The following maximum gap near the Fermi level and maximum atomic spin moment values were obtained from Quantum ESPRESSO calculations with LDA. The set comprised 8 point defects in crystals that contain oxygen.

```
crystal    crystal structure                                      defect  max. gap near the Fermi level (eV)  max. spin moment of an atom (μB)
TaNbO5                Pmn2_1                                        5% N                                 0.5                               0.6
BaAu2O4               I4_1/a                Au vacancy, cell of 27 atoms                                 1.4                               0.4
In2Si2O7                C2/m                                     14.3% N                                 1.7                               0.4
ZrHfTi2O8                 Pm                                     6.25% N                                 1.8                               0.5
Li2NbBiO6                 R3                  Ti-doped, cell of 40 atoms                                 1.8                               0.1
MgTiBi2O6                 R3  Bi vacancy (site 2 of 2), cell of 29 atoms                                 1.9                               0.2
SiO2                P4_32_12                Si vacancy, cell of 23 atoms                                 3.6                               0.7
Si2CO6                    C2                                     16.7% N                                 4.8                               0.4
```

The Si vacancy in SiO2 came out with the largest maximum atomic spin moment, 0.7 μB. At the other end, Ti-doped Li2NbBiO6 gave 0.1 μB. The maximum gap near the Fermi level did not follow the maximum atomic spin moment in any evident way.